The table lists band gap and shear modulus for 9 crystals that contain sulfur. All values were calculated with r2SCAN+rVV10 in the unnamed code.

| crystal | structure | band gap (eV) | shear modulus (GPa) |
|---|---|---|---|
| CrAl3Cd2S8 | R-3m | 1.80 | 36 |
| Al2CdS4 | spinel | 2.97 | 36 |
| CdPbS2 | P4/mmm | 0.00 | 33 |
| ZrS2 | CdI2 type | 1.17 | 26 |
| ZrMoS4 | P-6m2 | 0.00 | 24 |
| Sn2SeS | Pmc2_1 | 0.74 | 21 |
| Zn3Hg3TeSe3S2 | P31m | 0.53 | 19 |
| PbSO4 | Pmn2_1 | 4.68 | 16 |
| SiPbS4 | P-4m2 | 0.90 | 16 |

Knowing the band gap of a crystal here says little about its shear modulus.